Point defects in crystals that contain barium: change in volume per atom, gap between filled and empty levels and substitution energy

The following table contains calculated change in volume per atom, gap between filled and empty levels and substitution energy for 6 point defects in crystals that contain barium. The calculations used r2SCAN+D3(BJ)-ATM as implemented in the unnamed code.

```
crystal     crystal structure                      defect  change in volume (%)  gap between filled and empty levels (eV)  substitution energy (eV)
Ba2In2O5                 Ima2  Ge-doped, cell of 36 atoms                 -2.62                                       0.0                      0.99
Ba3In2SeO5             P4/mmm   P-doped, cell of 44 atoms                  0.16                                       0.0                      3.25
Ba2MgP2                  Ibam   S-doped, cell of 30 atoms                 -0.80                                       0.0                     -1.09
BaIF                   P4/nmm  Te-doped, cell of 24 atoms                  0.53                                       0.6                      2.65
Ba2LaTaO6                 R-3  Se-doped, cell of 30 atoms                  4.46                                       3.0                      3.51
BaSrZr2O6               I-42m  Hf-doped, cell of 40 atoms                 -0.21                                       4.1                     -0.28
```

- Where the change in volume per atom is larger, the substitution energy is mostly higher too.
- S-doped Ba2MgP2 departs from this tendency: its change in volume per atom is larger than that of Ge-doped Ba2In2O5 (-0.80 % against -2.62 %), yet its substitution energy is lower (-1.09 eV against 0.99 eV).
- The substitution energy ranges from -1.09 eV for S-doped Ba2MgP2 to 3.51 eV for Se-doped Ba2LaTaO6.

All defects are neutral, and their energies refer to atoms exchanged with the pure elements.